### Crystals that contain cobalt: degree of spin polarisation near the Fermi level and maximum atomic spin moment

The table covers 7 crystals that contain cobalt. Each row gives the degree of spin polarisation near the Fermi level and maximum atomic spin moment as calculated with PBE in CP2K.

| crystal | structure | degree of spin polarisation (%) | max. spin moment of an atom (μB) |
|---|---|---|---|
| MnCoGe | P6_3/mmc | 16 | 3.0 |
| Co2CuRu | P-6m2 | 27 | 1.3 |
| Al2CoPt | P4/mmm | 28 | 0.8 |
| Al2FeCo | Pmc2_1 | 56 | 2.2 |
| Fe2Co2NiPt | P4/mmm | 65 | 2.9 |
| Fe2CoAu | P4/mmm | 68 | 2.9 |
| VCo2Sn | Heusler | 99 | 1.1 |

Of all entries, VCo2Sn has the highest degree of spin polarisation near the Fermi level (99 %), while the degree of spin polarisation near the Fermi level of MnCoGe is lowest (16 %). In this table the degree of spin polarisation near the Fermi level and the maximum atomic spin moment show no clear relation.